Listed below are the band gap, electron affinity and ionisation energy of 9 films with (110) faces. The numbers come from calculations with HSE06@PBE as the method and GPAW 26.7.0 as the code. Structural relaxation was not part of these runs. It had been done before, with PBEsol.

| crystal | crystal structure | film | band gap (eV) | electron affinity (eV) | ionisation energy (eV) |
|---|---|---|---|---|---|
| PbTe(110) | rock salt | 13.7 Å | 1.150 | 3.8 | 4.92 |
| InAlSb2(110) | I-42d | 9.0 Å | 1.274 | 3.7 | 4.98 |
| GaAlN2(110) | P4/mmm | 10.4 Å | 1.843 | 3.3 | 5.10 |
| ZrGeTe4(110) | Cmc2_1 | 3.8 Å | 1.821 | 3.5 | 5.35 |
| ZnTe(110) | zinc blende | 15.0 Å | 2.513 | 3.1 | 5.61 |
| InAlN2(110) | I-42d | 6.6 Å | 2.025 | 4.0 | 6.07 |
| LiI(110) | rock salt | 4.2 Å | 4.660 | 1.9 | 6.56 |
| CdS(110) | zinc blende | 18.5 Å | 2.267 | 4.4 | 6.63 |
| NaBr(110) | rock salt | 12.5 Å | 4.804 | 2.0 | 6.83 |

In most pairs of crystals, the one with the larger band gap also has the higher ionisation energy. Compare GaAlN2(110) with ZrGeTe4(110): although GaAlN2(110) has the larger band gap, 1.843 eV as opposed to 1.821 eV, its ionisation energy (5.10 eV) is lower than that of ZrGeTe4(110) (5.35 eV). In the ionisation energy column, the top value is found for NaBr(110) and the bottom value for PbTe(110), 6.83 eV and 4.92 eV respectively.